## Calculated band gaps for crystals of two elements

Here you will find calculated values of the band gaps for 8 crystals of two elements. The calculations were done with HSEsol in VASP. The crystal structures had been relaxed with PBEsol before these calculations were made. The mean atomic mass needs no calculation. It is given by the formula of each crystal.

| crystal | structure | band gap (eV) | mean atomic mass (u) |
|---|---|---|---|
| Cr2Te3 | P-31c | 0.0 | 97 |
| Bi3Sb | Pm | 0.0 | 187 |
| InAs | NiAs type | 0.0 | 95 |
| BN | wurtzite | 6.4 | 12 |
| Cu2S | antifluorite | 0.3 | 53 |
| GaAs | wurtzite | 1.2 | 72 |
| MgSe | rock salt | 2.6 | 52 |
| Ga2O3 | R3m | 3.6 | 37 |

As a general tendency, the mean atomic mass is lower where the band gap is larger. GaAs and Cu2S go against this tendency. The band gap of GaAs (1.2 eV) is larger than that of Cu2S (0.3 eV), yet its mean atomic mass (72 u) is higher than the mean atomic mass of Cu2S (53 u).